### Calculated density, band gap and volume per atom of crystals of space group I4_1/amd

Below are 9 crystals of space group I4_1/amd. Their density, band gap and volume per atom come from r2SCAN calculations run in VASP. The mean atomic mass is not a calculated result. It follows directly from the formula.

| crystal | mean atomic mass (u) | density (g/cm³) | band gap (eV) | volume per atom (Å³) |
|---|---|---|---|---|
| LiAlO2 | 16 | 3.5 | 7.2 | 7.72 |
| LiGaO2 | 27 | 5.2 | 4.2 | 8.65 |
| LiInO2 | 38 | 5.9 | 2.6 | 10.90 |
| ZnCdO2 | 52 | 7.5 | 0.5 | 11.57 |
| LiTlO2 | 61 | 8.5 | 0.6 | 11.92 |
| TiAl2 | 34 | 3.6 | 0.0 | 15.69 |
| Si2Ge | 43 | 3.4 | 0.7 | 20.88 |
| ZrS2 | 52 | 3.6 | 0.6 | 24.07 |
| SrGa2 | 76 | 5.0 | 0.0 | 25.11 |

The volume per atom is largest for SrGa2 (25.11 Å³) and smallest for LiAlO2 (7.72 Å³). On the whole, the band gap falls as the volume per atom rises: where the volume per atom is larger, the band gap tends to be smaller. Compare Si2Ge and ZnCdO2: the volume per atom is 20.88 Å³ for Si2Ge and 11.57 Å³ for ZnCdO2, while the band gap is 0.7 eV and 0.5 eV. So here the larger volume per atom goes with the larger band gap.